**Net spin moment per atom, volume per atom and density calculated for crystals that contain copper**

The following table gives the net spin moment per atom, volume per atom and density of 8 crystals that contain copper, as calculated in VASP 6.6.1 with r2SCAN. The mean atomic mass is taken from the formula of each crystal and was not calculated.

```
crystal	structure	net moment per atom (μB)	mean atomic mass (u)	volume per atom (Å³)	density (g/cm³)
Al2Ni2CuAg5	Pm	0.1	77	15.09	8.52
ZnCuSn2O6	R3	0.1	46	11.24	6.83
Sc3AlCu2O8	R-3m	0.1	30	11.33	4.36
TiAlCu2	P4/mmm	0.2	50	13.56	6.18
CoCu5	P4/mmm	0.3	63	11.40	9.14
CoCu2GeTe4	I-42m	0.3	96	26.50	6.02
HfCoCu2Se4	I-42m	0.4	85	22.54	6.27
TiCu	CsCl type	0.5	56	14.41	6.42
```

At the upper end of the density values is CoCu5, with 9.14 g/cm³. At the lower end is Sc3AlCu2O8, with 4.36 g/cm³. Knowing the density of a crystal in this table says little about its volume per atom.

Mean atomic mass in u divided by volume per atom in Å³, times 1.6605, gives the density in g/cm³. The density of TiAlCu2 (6.18 g/cm³) is close to that of HfCoCu2Se4 (6.27 g/cm³), but the volume per atom is clearly different, at 13.56 Å³ against 22.54 Å³.